r2SCAN calculations in the unnamed code give the minimum direct gap and formation energy shown below for 11 crystals of three elements. The column of mean atomic mass needs no calculation, since the formula fixes it.

```
crystal   structure  minimum direct gap (eV)  formation energy (eV/atom)  mean atomic mass (u)
Sr3PbO4       Pm-3m                      1.8                      −2.521                    67
CsAs4F13        I-4                      6.1                      −2.403                    38
KBiTe2         R-3m                      1.6                      −0.734                   126
NaSbTe2        P3m1                      0.6                      −0.414                   100
Li2PdSe2       Immm                      1.2                      −0.905                    56
VAlO4          Cmmm                      0.5                      −2.757                    24
SnPb3O4        I4mm                      2.3                      −1.296                   101
NbAsO4         Pnna                      3.2                      −2.163                    39
LiInO2     P6_3/mmc                      2.4                      −1.830                    38
BaZrS3     P6_3/mmc                      0.3                      −2.088                    65
Ca2ZnO3       P-3m1                      4.0                      −2.611                    32
```

A higher mean atomic mass mostly goes with a higher formation energy. An exception: Sr3PbO4 has the higher mean atomic mass (67 u against 38 u for LiInO2) but a lower formation energy (−2.521 eV/atom against −1.830 eV/atom). The highest formation energy belongs to NaSbTe2 (−0.414 eV/atom), the lowest to VAlO4 (−2.757 eV/atom).